### Results for crystals that contain magnesium, minimum direct gaps

I calculated the minimum direct gaps of 14 crystals that contain magnesium with G0W0@PBE in VASP 6.6.1. The results are in the table. Structure relaxation was done earlier, with PBEsol. The mean atomic masses are taken from the formulas and were not calculated.

```
crystal,structure,mean atomic mass (u),minimum direct gap (eV)
MgScTe2I,I-4m2,90.3,2.02
KMgScN2,P-4m2,27.3,3.35
MgScSe2I,I-4m2,70.8,3.23
KMgAs,P4/nmm,46.1,1.89
NaMgAs,P4/nmm,40.7,1.88
CaMgO2,R-3m,24.1,6.41
MgBeHgS3,P3m1,55.0,2.14
Mg2ZnO3,I4/mmm,27.0,5.32
MgCdF4,Cmmm,35.5,7.87
LiMgSb,half-Heusler,51.0,2.63
K2MgF4,I4/mmm,25.5,10.64
MgHgTeSe,Pmm2,107.9,1.05
Mg2AsI,R3m,62.6,1.68
Mg3HgSeS3,P3m1,56.1,2.15
```

There is a tendency for the minimum direct gap to be smaller in crystals whose mean atomic mass is higher. An exception is MgScSe2I: its mean atomic mass is higher than that of NaMgAs (70.8 u against 40.7 u), yet its minimum direct gap is larger (3.23 eV against 1.88 eV). Of the crystals in the table, K2MgF4 has the largest minimum direct gap, 10.64 eV, and MgHgTeSe the smallest minimum direct gap, 1.05 eV. The 3 crystals that contain mercury have a mean minimum direct gap of 1.78 eV. For the others the mean is 4.27 eV.